## The calculated density and band gap of a set of crystals of 5 elements

Using WC in GPAW 26.7.0, we calculated the density and band gap of 6 crystals of 5 elements, and the results are collected in the table below.

```
crystal	structure	density (g/cm³)	band gap (eV)
KPH2SeO3	Cm	2.756	3.874
KPTeH2O3	Cm	3.121	2.988
K3NaTeSeO6	P3	3.460	3.885
AlGaIn2AsP3	Amm2	4.378	0.695
BaSrHfTiO6	F-43m	6.895	2.472
BaCaCoWO6	F-43m	6.924	0.000
```

On the whole, crystals with a larger band gap have a lower density, though the rule is not strict. One pair that breaks the pattern is K3NaTeSeO6 and KPH2SeO3. Although K3NaTeSeO6 has a larger band gap (3.885 eV, compared with 3.874 eV for KPH2SeO3), its density is higher (3.460 g/cm³, compared with 2.756 g/cm³). BaCaCoWO6 has the highest density in the table, 6.924 g/cm³, and KPH2SeO3 the lowest density, 2.756 g/cm³. A mean density of 3.112 g/cm³ for the 3 crystals that contain potassium compares with 6.066 g/cm³ for all the others.